Work function, density of states near the Fermi level and maximum atomic spin moment for a set of films that contain tin

Calculations with LDA, carried out in CP2K 2026.2, give the work function, density of states near the Fermi level and maximum atomic spin moment of the 9 films that contain tin listed below. The crystal structures had been relaxed beforehand with PBEsol.

<table>
<tr><th>crystal</th><th>crystal structure</th><th>film</th><th>work function (eV)</th><th>DOS within 0.2 eV of the Fermi level (states/eV per atom)</th><th>max. spin moment of an atom (μB)</th></tr>
<tr><td>Fe5Ge3Sn2(10-10)</td><td>–</td><td>7 Å, Sn at the surface</td><td>4.5</td><td>0.83</td><td>2.319</td></tr>
<tr><td>Mn5Al3Co10Sn2(110)</td><td>–</td><td>10 Å, Sn at the surface</td><td>4.7</td><td>0.86</td><td>3.209</td></tr>
<tr><td>FeSn(10-10)</td><td>P6/mmm</td><td>7.5 Å</td><td>4.5</td><td>0.92</td><td>2.434</td></tr>
<tr><td>Mn2CuSn(100)</td><td>Ama2</td><td>8.6 Å</td><td>4.5</td><td>0.81</td><td>3.749</td></tr>
<tr><td>Mn3Sn(0001)</td><td>P6_3/mmc</td><td>4.2 Å</td><td>4.4</td><td>1.22</td><td>3.383</td></tr>
<tr><td>CrSn2(0001)</td><td>P6_422</td><td>9.9 Å</td><td>4.4</td><td>0.79</td><td>3.863</td></tr>
<tr><td>VCo2Sn(110)</td><td>Heusler</td><td>4.2 Å</td><td>4.9</td><td>1.33</td><td>0.000</td></tr>
<tr><td>MnNi2Sn(110)</td><td>Heusler</td><td>6.3 Å</td><td>4.6</td><td>0.56</td><td>4.105</td></tr>
<tr><td>TiCo2Sn(110)</td><td>Heusler</td><td>4.2 Å</td><td>4.3</td><td>1.04</td><td>0.000</td></tr>
</table>

Where the maximum atomic spin moment is larger, the density of states near the Fermi level is mostly lower. For Mn3Sn(0001) and Fe5Ge3Sn2(10-10) the tendency does not hold. With 3.383 μB, the maximum atomic spin moment of Mn3Sn(0001) is larger than the 2.319 μB of Fe5Ge3Sn2(10-10), yet its density of states near the Fermi level, 1.22 states/eV per atom, is higher than 0.83 states/eV per atom. A mean maximum atomic spin moment of 1.070 μB is found for the 3 crystals that contain cobalt, compared with 3.309 μB for the others.